The mean nearest-neighbour distance and density of states near the Fermi level of 8 crystals that contain tin were calculated with vdW-DF-cx, using SIESTA, and are collected in the table. The mean atomic mass needs no calculation beyond the formula itself.

| crystal | mean nearest-neighbour distance (Å) | DOS within 0.2 eV of the Fermi level (states/eV per atom) | mean atomic mass (u) |
|---|---|---|---|
| Ag5Sn (R32) | 2.927 | 0.27 | 110 |
| SiSnAs2 (I-42d) | 2.532 | 0.09 | 74 |
| HfSnS4 (C2/m) | 2.565 | 0.12 | 71 |
| Ge2Sn3C (I-4m2) | 2.487 | 0.16 | 86 |
| SnTe (Pnma) | 2.988 | 0.03 | 123 |
| AgAuSn2 (P-3m1) | 2.829 | 0.37 | 136 |
| GeSn4C3 (P3m1) | 2.275 | 0.22 | 73 |
| SnTeSe (P-3m1) | 2.914 | 0.51 | 108 |

SnTe has the largest mean nearest-neighbour distance in the table (2.988 Å) and GeSn4C3 the smallest (2.275 Å). There is a general tendency for the mean atomic mass to increase with the mean nearest-neighbour distance. Compare Ag5Sn with AgAuSn2: the mean nearest-neighbour distance is 2.927 Å and 2.829 Å respectively, so Ag5Sn has the larger mean nearest-neighbour distance, yet its mean atomic mass is lower (110 u against 136 u). Likewise, HfSnS4 and Ge2Sn3C do not follow the pattern. HfSnS4 has the larger mean nearest-neighbour distance, 2.565 Å against 2.487 Å. Its mean atomic mass, however, is lower than the one obtained for Ge2Sn3C: 71 u compared with 86 u.